**Niobium vacancies in crystals that contain nitrogen: defect formation energy, density of states near the Fermi level, outward shift of the neighbours and maximum shift of a host atom from calculation**

Each of the 15 niobium vacancies in crystals that contain nitrogen in this table has its defect formation energy, density of states near the Fermi level, outward shift of the neighbours and maximum shift of a host atom from an r2SCAN calculation run in the unnamed plane-wave code.

| crystal | crystal structure | defect | defect formation energy (eV) | DOS within 0.4 eV of the Fermi level (states/eV per atom) | mean outward shift of neighbours (Å) | max. shift of a host atom (Å) |
|---|---|---|---|---|---|---|
| Zr2Nb3SiCN3 | Cm | Nb vacancy (6-fold site), cell of 29 atoms | 1.731 | 0.36 | 0.239 | 1.18 |
| Nb2CN | Pmm2 | Nb vacancy (next to 4 C and 2 N), cell of 31 atoms | 4.385 | 0.42 | 0.161 | 0.20 |
| Zr2NbMoN4 | Pmm2 | Nb vacancy, cell of 31 atoms | 0.919 | 0.33 | 0.117 | 0.16 |
| Nb3CN2 | P-6m2 | Nb vacancy (next to 3 C and 3 N), cell of 23 atoms | 4.216 | 0.31 | 0.116 | 0.14 |
| NbN | WC type | Nb vacancy, cell of 53 atoms | 3.817 | 0.15 | 0.112 | 0.12 |
| Nb2MoN3 | Cmcm | Nb vacancy, cell of 35 atoms | 0.614 | 0.21 | 0.102 | 0.11 |
| NbMoN2 | P-6m2 | Nb vacancy, cell of 47 atoms | 0.304 | 0.46 | 0.082 | 0.09 |
| TaNb4N5 | P-6m2 | Nb vacancy (site 1 of 2), cell of 39 atoms | 3.952 | 0.20 | 0.077 | 0.16 |
| Ta2Nb3N5 | P-6m2 | Nb vacancy (site 1 of 2), cell of 39 atoms | 3.973 | 0.20 | 0.074 | 0.16 |
| Nb2WCN2 | P3m1 | Nb vacancy (next to 3 C and 3 N), cell of 23 atoms | 4.339 | 0.20 | 0.064 | 0.12 |
| TiNbCN | P-6m2 | Nb vacancy (next to 5 C), cell of 35 atoms | 4.571 | 0.39 | 0.039 | 0.08 |
| Ti3Nb2CN4 | Cm | Nb vacancy (next to 2 C and 4 N), cell of 29 atoms | 2.110 | 0.31 | 0.038 | 0.14 |
| TaNb3N4 | Imm2 | Nb vacancy (site 2 of 2), cell of 31 atoms | 2.188 | 0.23 | 0.037 | 0.08 |
| Ta2NbN3 | P3 | Nb vacancy (3-fold site), cell of 35 atoms | 4.895 | 0.21 | 0.031 | 0.04 |
| TaNbVN3 | P-6 | Nb vacancy, cell of 35 atoms | 4.629 | 0.26 | 0.020 | 0.04 |

Sorting the table by outward shift of the neighbours reveals a broad trend: crystals with a larger outward shift of the neighbours mostly have a larger maximum shift of a host atom too. One pair that goes against it is the Nb vacancy in NbMoN2 and the Nb vacancy in Ti3Nb2CN4. Although the Nb vacancy in NbMoN2 has the larger outward shift of the neighbours, 0.082 Å compared with 0.038 Å, its maximum shift of a host atom of 0.09 Å is smaller than the 0.14 Å of the Nb vacancy in Ti3Nb2CN4. These are neutral defects. Their energies are calculated for atoms exchanged with the pure elements.